### Shear modulus and density of crystals of two elements

For 12 crystals of two elements, shear modulus and density were calculated with PET-OMat-S using UPET 0.3.1 and are tabulated below.

```
crystal    structure  shear modulus (GPa)  density (g/cm³)
IrSi           P2_13                   83            13.43
SiC      zinc blende                  185             3.18
ZnCu       CsCl type                   33             8.26
TiMo6           C2/m                   88             9.37
Ta3Ni4           R-3                   52            13.21
MgSe       rock salt                   42             4.11
MgPb3          P-6m2                    5             8.97
Cd4Ni3          C2/m                   22             8.40
InPb            R-3m                    7             8.92
CaGe2         I4/mmm                   11             4.54
Ge7Sn5            R3                   30             5.27
Pt3N          P6_322                   22            17.80
```

No clear link between density and shear modulus appears in these data. The shear modulus ranges from 5 GPa for MgPb3 to 185 GPa for SiC.